Calculations with r2SCAN, carried out in the unnamed code, gave the mean nearest-neighbour distance and density of states near the Fermi level of 8 films that contain carbon shown in the table.

| crystal | crystal structure | film | mean nearest-neighbour distance (Å) | DOS within 0.2 eV of the Fermi level (states/eV per atom) |
|---|---|---|---|---|
| TiTaAlC(11-20) | P-3m1 | 7.7 Å | 2.252 | 0.54 |
| TiC(001) | rock salt | 17.2 Å | 2.129 | 0.13 |
| Ti3CN2(10-10) | P-3m1 | 10.5 Å | 2.014 | 0.34 |
| Y2CO(10-10) | R-3m | 5.0 Å | 2.230 | 0.34 |
| NbWSi2C4(11-20) | P3m1 | 6.3 Å | 1.886 | 0.18 |
| V2C(11-20) | CdI2 type | 4.3 Å | 1.957 | 0.82 |
| TiNbAlC(11-20) | P-6m2 | 4.6 Å | 2.225 | 0.68 |
| HfTi2CN2(010) | Imm2 | 4.3 Å | 2.083 | 0.45 |

The mean nearest-neighbour distance ranged from 1.886 Å for NbWSi2C4(11-20) to 2.252 Å for TiTaAlC(11-20). The mean nearest-neighbour distance and the density of states near the Fermi level did not show any consistent trend with respect to each other in this set. Although the mean nearest-neighbour distance of Y2CO(10-10) (2.230 Å) was close to that of TiNbAlC(11-20) (2.225 Å), the density of states near the Fermi level differed markedly, at 0.34 states/eV per atom against 0.68 states/eV per atom.